For 9 crystals of space group Cmcm, the maximum atomic spin moment, density and band gap were determined by calculation. The method was PBEsol and the code was Quantum ESPRESSO. As is typical of PBEsol, the calculated band gaps are expected to lie below experimental values.

| crystal | max. spin moment of an atom (μB) | density (g/cm³) | band gap (eV) |
|---|---|---|---|
| Fe2CoNi | 2.679 | 8.700 | 0.000 |
| AlFeCo2 | 2.772 | 7.471 | 0.000 |
| CaRhO3 | 0.453 | 5.786 | 0.000 |
| LaMnSi2 | 1.788 | 5.778 | 0.000 |
| TiFeO3 | 3.445 | 5.302 | 0.000 |
| VMnCuO4 | 3.841 | 5.005 | 0.386 |
| MnSeO4 | 3.991 | 4.199 | 0.167 |
| FePO4 | 3.689 | 3.848 | 0.000 |
| LiVMnO4 | 3.855 | 3.836 | 0.427 |

In broad terms, the maximum atomic spin moment tends to be smaller where the density is higher. Comparing Fe2CoNi with CaRhO3 illustrates a departure from the trend. With a density of 8.700 g/cm³ against 5.786 g/cm³, Fe2CoNi might be expected to follow the pattern, yet its maximum atomic spin moment of 2.679 μB is larger than the 0.453 μB found for CaRhO3. Values of the density range from 3.836 g/cm³ for LiVMnO4 to 8.700 g/cm³ for Fe2CoNi.